We compute the density, band gap and lattice parameter a of 9 crystals of space group Pca2_1 with PBEsol, using Quantum ESPRESSO, and collect the results in the table below.

```
crystal,density (g/cm³),band gap (eV),a (Å)
GaAlN2,4.7,2.977,5.4483
ZrSe2,6.2,0.466,6.6689
ZrO2,6.1,3.864,5.2575
IrSbS,10.5,0.880,6.0317
IrSbSe,11.0,0.789,6.1869
ZrS2,4.4,0.825,6.3738
LiSiNO,2.8,5.380,5.1974
InAlN2,5.6,1.550,5.6940
MnTeS,7.0,0.000,5.8928
```

Of all entries, ZrSe2 shows the largest lattice parameter a, at 6.6689 Å, while LiSiNO shows the smallest lattice parameter a, at 5.1974 Å. A larger band gap mostly goes with a smaller lattice parameter a in this set. ZrS2 and MnTeS illustrate a departure: the band gap is 0.825 eV for ZrS2 and 0.000 eV for MnTeS, but the lattice parameter a of ZrS2 (6.3738 Å) is larger than that of MnTeS (5.8928 Å). We split the table into the 3 crystals that contain nitrogen and the others. Their mean lattice parameter a is 5.4466 Å and 6.0686 Å, respectively. In the series ZrO2 5.2575 Å, ZrS2 6.3738 Å, ZrSe2 6.6689 Å, one element moves down its group of the periodic table, and the lattice parameter a increases with every step.